The following table holds volume per atom and density of 15 crystals that contain carbon, as computed with PBEsol in VASP. Mean atomic mass needs no calculation. The formula fixes it.

| crystal | volume per atom (Å³) | mean atomic mass (u) | density (g/cm³) |
|---|---|---|---|
| RbIn3C5 (Amm2) | 26.250 | 54.44 | 3.444 |
| RbHgCO3F (P-6m2) | 15.247 | 52.15 | 5.680 |
| KB3C5 (Amm2) | 14.094 | 14.62 | 1.722 |
| ZrMoCS (P-6m2) | 13.717 | 57.81 | 6.998 |
| Si8Ge3C5 (Pm) | 13.338 | 31.41 | 3.911 |
| ScRh3C (Pm-3m) | 13.250 | 73.14 | 9.166 |
| YAlCO (P6_3mc) | 13.201 | 35.97 | 4.525 |
| Zr4C3N (R-3m) | 12.540 | 51.87 | 6.868 |
| Zr2Al4C5 (R-3m) | 11.900 | 31.86 | 4.445 |
| Hf3CN2 (C2/m) | 11.624 | 95.92 | 13.702 |
| Y2Fe17C3 (R-3m) | 11.549 | 52.87 | 7.602 |
| Hf3Nb3C2N4 (C2/m) | 11.127 | 74.52 | 11.121 |
| TaNb7C8 (P2/m) | 10.998 | 57.96 | 8.752 |
| Ta2Nb3V2C7 (R3m) | 10.377 | 59.04 | 9.448 |
| Ti3VWC5 (R3m) | 9.714 | 43.84 | 7.495 |

RbIn3C5 has the largest volume per atom in the table, at 26.250 Å³, and Ti3VWC5 the smallest, at 9.714 Å³. The volume per atom and the density tend to move in opposite directions: a larger volume per atom usually comes with a lower density. Compare Hf3CN2 with Ti3VWC5: the volume per atom of Hf3CN2 is larger (11.624 Å³ against 9.714 Å³), and still its density is higher, at 13.702 g/cm³ against 7.495 g/cm³. Although the atoms of Hf3CN2 take up more room than those of Ti3VWC5, Hf3CN2 has the higher density. The reason is the mean atomic mass: 95.92 u for Hf3CN2 against 43.84 u for Ti3VWC5. Density is that mass divided by the volume per atom.